We calculated the maximum atomic spin moments of 14 crystals of three elements with LDA+U. The runs were done in SIESTA 5.4.2. The table shows the results. The geometries used here were relaxed with another method, PBEsol. The calculations do not give the mean atomic mass. The formula does.

```
crystal                    max. spin moment of an atom (μB)  mean atomic mass (u)
MnCO3 (R-3c)                                          4.609                  23.0
NiP2O6 (P-31m)                                        1.746                  24.1
V2CuO6 (P-1)                                          0.645                  29.0
Ca3VO4 (Pm-3m)                                        2.720                  29.4
KMnF3 (cubic perovskite)                              4.616                  30.2
K2NiF4 (I4/mmm)                                       1.714                  30.4
MnNiF4 (Cmmm)                                         4.624                  31.6
MnNi3F8 (P2/m)                                        4.627                  31.9
ZnCr2O4 (spinel)                                      2.928                  33.3
RbMnF3 (cubic perovskite)                             4.632                  39.5
CsMnF3 (cubic perovskite)                             4.661                  49.0
NiWO4 (P2/c)                                          1.651                  51.1
Ca3VSe4 (Pm-3m)                                       3.031                  60.9
CrAuO2 (C2/m)                                         2.736                  70.2
```

The maximum atomic spin moment ranges from 0.645 μB for V2CuO6 to 4.661 μB for CsMnF3. There is no clear link between the mean atomic mass and the maximum atomic spin moment here. The mean maximum atomic spin moment is 4.628 μB for the crystals that contain manganese. There are 6 of them. The mean for all other crystals is 2.146 μB.